Young's modulus and transverse speed of sound of crystals of space group P-4m2 that contain nickel

Calculations with PBEsol in the unnamed plane-wave code yielded the Young's modulus and transverse speed of sound of 7 crystals of space group P-4m2 that contain nickel, which are listed below.

```
crystal        Young's modulus (GPa)  transverse speed of sound (km/s)
In2Ni2SnSb                        97                               2.1
Ti2Al2NiCu2Pt                    148                               2.6
Ti2NiPtGe2                       197                               3.0
Nb5VNi2                          223                               3.1
Al2Ni3Cu3                        208                               3.2
ZrTiNi2Ge2                       222                               3.5
NbV5Ni2                          251                               3.6
```

The transverse speed of sound is highest for NbV5Ni2 (3.6 km/s) and lowest for In2Ni2SnSb (2.1 km/s). Crystals with a higher Young's modulus tend to have a higher transverse speed of sound as well. Not all crystals follow this pattern. The Young's modulus is higher for Nb5VNi2 (223 GPa) than for Al2Ni3Cu3 (208 GPa), whereas the transverse speed of sound of Nb5VNi2 (3.1 km/s) is lower than that of Al2Ni3Cu3 (3.2 km/s).

Some of the crystals considered here exist only on paper, and calculations of this type cannot show whether all of them can be made.